The table below gives mean nearest-neighbour distance and formation energy for 8 crystals that contain rhodium. All values were obtained from PBEsol calculations carried out in Quantum ESPRESSO 7.5.

```
crystal    structure  mean nearest-neighbour distance (Å)  formation energy (eV/atom)
Ag2RhRu       P4/mmm                                 2.69                       0.689
Al3Rh2Ru       P-3m1                                 2.57                      −0.987
Pd3Rh     Cu3Au type                                 2.73                       0.084
Al3RhRu2       P-3m1                                 2.57                      −0.806
Al4CuRh         C2/m                                 2.60                      −0.417
PtRh            R-3m                                 2.72                       0.000
Al4Rh           I4/m                                 2.69                      −0.408
ZnRh2O4       spinel                                 2.01                      −0.970
```

A larger mean nearest-neighbour distance is mostly accompanied by a higher formation energy in this set, though not in every case. Compared with Ag2RhRu, PtRh has a larger mean nearest-neighbour distance (2.72 Å versus 2.69 Å) but a formation energy that is lower (0.000 eV/atom versus 0.689 eV/atom), contrary to the general tendency.